For 10 crystals that contain palladium, we calculated the minimum direct gap, minimum optical phonon frequency and maximum zone-centre phonon frequency without LO shift with PBE in Quantum ESPRESSO 7.5, and the results are gathered in the table below.

```
crystal	structure	minimum direct gap (eV)	min. optical phonon at Γ (cm⁻¹)	max. phonon at Γ, no LO shift (cm⁻¹)
ScPdSb	half-Heusler	1.10	165	206.0
CaPdBr6	R-3	0.76	52	226.8
CaPdCl6	R-3	1.18	85	304.9
Cs2PdCl6	Fm-3m	1.44	43	318.4
Rb2PdCl6	Fm-3m	1.29	36	324.0
CaPdF6	R-3	2.02	89	561.1
Cs2PdC2	P-3m1	1.73	25	1813.6
Rb2PdC2	P-3m1	1.55	38	1827.0
K2PdC2	P-3m1	1.44	52	1836.4
Li2PdH4	I4/mmm	2.03	206	1887.1
```

The minimum direct gap ranges from 0.76 eV for CaPdBr6 up to 2.03 eV for Li2PdH4. There is a general tendency for the minimum direct gap to be larger in crystals whose maximum zone-centre phonon frequency without LO shift is higher. An exception appears with K2PdC2 and CaPdF6. The minimum direct gap of K2PdC2 is smaller (1.44 eV, against 2.02 eV for CaPdF6), even though K2PdC2 has the higher maximum zone-centre phonon frequency without LO shift (1836.4 cm⁻¹, against 561.1 cm⁻¹).